Listed below are 13 crystals that contain tungsten together with their density, bulk modulus and minimum optical phonon frequency, as obtained from calculations with PBEsol in SIESTA.

| crystal | structure | density (g/cm³) | bulk modulus (GPa) | min. optical phonon at Γ (cm⁻¹) |
|---|---|---|---|---|
| WC | WC type | 15.70 | 413.10 | 589 |
| WN | WC type | 16.20 | 409.01 | 474 |
| WMoN2 | Pmm2 | 12.73 | 390.15 | 112 |
| WO2 | rutile | 10.88 | 319.78 | 128 |
| TaVW2 | Pmmm | 16.06 | 267.80 | 145 |
| WP | WC type | 12.41 | 258.12 | 401 |
| HfW2 | cubic Laves | 16.86 | 244.15 | 133 |
| Ti3WO8 | P2/m | 5.95 | 237.54 | 105 |
| WSi2 | I4/mmm | 9.90 | 229.00 | 262 |
| SrWO3 | cubic perovskite | 8.44 | 209.70 | 103 |
| BaWO3 | cubic perovskite | 9.34 | 208.12 | 127 |
| WO3 | P4/nmm | 6.90 | 187.90 | -153 |
| WAs2 | P6_3/mmc | 9.61 | 115.07 | 45 |

The highest bulk modulus in the table belongs to WC (413.10 GPa), whereas the lowest bulk modulus is found for WAs2 (115.07 GPa). In general, the minimum optical phonon frequency is higher where the bulk modulus is higher. Against this tendency, WMoN2 has a higher bulk modulus than WSi2 (390.15 GPa and 229.00 GPa) but a lower minimum optical phonon frequency (112 cm⁻¹ and 262 cm⁻¹). In the phonon table above, a negative frequency denotes an imaginary mode, which indicates that the structure is not stable in this form.